We ran PBE+D3(BJ) calculations in CP2K 2026.2 on 8 crystals of three elements, and what you see in the table are the resulting density of states near the Fermi level and Fermi velocity. The structures weren't relaxed again. They had been relaxed with PBE before. The mean atomic mass is set by the formula alone, and the calculations don't enter into it.

```
crystal            mean atomic mass (u)  DOS within 0.2 eV of the Fermi level (states/eV per atom)  mean Fermi velocity (×10⁵ m/s)
AuSbTe2 (R3m)                       143                                                       0.59                             8.1
CdHgO2 (P4/mmm)                      86                                                       0.17                             3.5
Ba2AlSb (Amm2)                      106                                                       0.54                             2.9
Si2GeC (P3m1)                        35                                                       0.21                             5.0
LuInCu2 (Heusler)                   104                                                       0.34                             7.1
Ag2AuBi (F-43m)                     155                                                       0.49                             7.1
Cu2AgSn (Heusler)                    88                                                       0.23                            11.7
AuHg2Bi (F-43m)                     202                                                       0.53                             7.9
```

- Among these crystals, AuSbTe2 has the highest density of states near the Fermi level, 0.59 states/eV per atom, while CdHgO2 has the lowest, 0.17 states/eV per atom.
- Now compare density of states near the Fermi level with mean atomic mass: crystals with a higher density of states near the Fermi level mostly have a higher mean atomic mass too.
- Against the trend, AuSbTe2 has a higher density of states near the Fermi level than AuHg2Bi, 0.59 states/eV per atom against 0.53 states/eV per atom, and a mean atomic mass that is lower, 143 u against 202 u.
- The 3 crystals that contain gold have a mean density of states near the Fermi level of 0.54 states/eV per atom, and the rest have one of 0.30 states/eV per atom.